For 6 crystals of three elements, the Fermi velocity and density of states at the Fermi level were calculated with PBE, using VASP 6.6.1. The results are gathered in the table below. These calculations start from structures that had been relaxed with PBEsol, not with the method used for the values themselves. We should keep in mind that the mean atomic mass is taken from the formula. It is not a calculated result.

```
crystal  structure  mean atomic mass (u)  mean Fermi velocity (×10⁵ m/s)  DOS at the Fermi level (states/eV per atom)
TaMoC2        R-3m                    75                            6.15                                          0.4
CaZrSi2       Amm2                    47                            4.11                                          0.5
TaAl2Co      I-4m2                    73                            3.19                                          0.6
TaAl2Cu      I-4m2                    75                            3.61                                          0.7
TaAl2Ni      I-4m2                    73                            3.36                                          0.7
Mn2FeNi     P4/mmm                    56                            2.46                                          0.9
```

- The Fermi velocity ranges from 2.46 ×10⁵ m/s for Mn2FeNi to 6.15 ×10⁵ m/s for TaMoC2.
- Crystals with a higher density of states at the Fermi level tend to have a lower Fermi velocity.
- An exception is TaAl2Cu. Its density of states at the Fermi level (0.7 states/eV per atom) is higher than that of TaAl2Co (0.6 states/eV per atom), while its Fermi velocity (3.61 ×10⁵ m/s) is higher than that of TaAl2Co (3.19 ×10⁵ m/s).